## Mean nearest-neighbour distance and formation energy of crystals that contain vanadium

The table lists the mean nearest-neighbour distance and formation energy of 11 crystals that contain vanadium, calculated with PBE in GPAW. The calculations do not produce the mean atomic mass. The formula determines it.

```
crystal       structure  mean nearest-neighbour distance (Å)  mean atomic mass (u)  formation energy (eV/atom)
ZrV2        cubic Laves                                2.751                 64.37                       0.038
VMo                Cmmm                                2.636                 73.45                      −0.096
V3Ga              Pm-3n                                2.470                 55.64                      −0.168
NbVB               P3m1                                2.165                 51.55                      −0.203
VRuSi      half-Heusler                                2.477                 60.03                      −0.239
ZrV3Si4              Pm                                2.475                 44.55                      −0.475
Ti6V3WSi6          P312                                2.536                 49.52                      −0.713
NbVN2            P4/mmm                                2.142                 42.97                      −0.945
BaVSe3         P6_3/mmc                                2.719                 85.04                      −1.209
TaNbV2O10            Pm                                1.783                 38.27                      −2.464
NbVO4           P-42_1m                                1.979                 34.64                      −2.508
```

At 2.751 Å, the mean nearest-neighbour distance of ZrV2 is the largest in the set. TaNbV2O10 has the smallest, 1.783 Å. Crystals with a higher mean atomic mass mostly have a larger mean nearest-neighbour distance as well. One exception is V3Ga compared with Ti6V3WSi6. Its mean atomic mass is higher (55.64 u against 49.52 u), while its mean nearest-neighbour distance is smaller (2.470 Å against 2.536 Å).